The surface energy, band gap and electron affinity shown here for 11 films that contain oxygen were obtained by calculation, with PBEsol+D3(BJ) as the method and SIESTA as the program.

```
crystal        crystal structure    film  surface energy (J/m²)  band gap (eV)  electron affinity (eV)
MgO(110)               rock salt   7.5 Å                  3.058           1.90                     2.4
Si3GeO8(100)                Cmmm   9.1 Å                  2.047           2.74                     5.0
In2O3(0001)                 R-3c   4.8 Å                  1.645           1.32                     4.5
MgZnO2(11-20)               P3m1   4.9 Å                  1.784           2.36                     3.2
ZnO(100)                P4_2/mnm   5.5 Å                  1.147           1.69                     3.9
CaSO4(110)                 F-43m   6.0 Å                  0.193           5.40                     2.1
ZnCdO2(100)               Pmn2_1   6.8 Å                  1.391           0.97                     4.7
LaOF(0001)                  R-3m  20.1 Å                  1.314           4.10                     1.5
Mg4ZnO5(001)                Immm   7.4 Å                  3.071           1.53                     2.7
KClO3(010)                P2_1/m  11.2 Å                  0.407           4.63                     2.1
LuOF(0001)                  R-3m  18.6 Å                  1.577           4.67                     1.8
```

On the whole, crystals with a larger band gap have a smaller electron affinity, though there are exceptions. One exception is Si3GeO8(100) compared with Mg4ZnO5(001). Although the band gap of Si3GeO8(100) is larger, at 2.74 eV against 1.53 eV, its electron affinity of 5.0 eV is larger than the 2.7 eV of Mg4ZnO5(001). Likewise, when we compare CaSO4(110) with LaOF(0001), CaSO4(110) has the larger band gap of the two, at 5.40 eV versus 4.10 eV, whereas its electron affinity, 2.1 eV, is larger than that of LaOF(0001), which is 1.5 eV. If we separate out the 4 crystals that contain zinc, their mean band gap is 1.64 eV, against 3.54 eV for the rest. The band gap spans from 0.97 eV for ZnCdO2(100) up to 5.40 eV for CaSO4(110).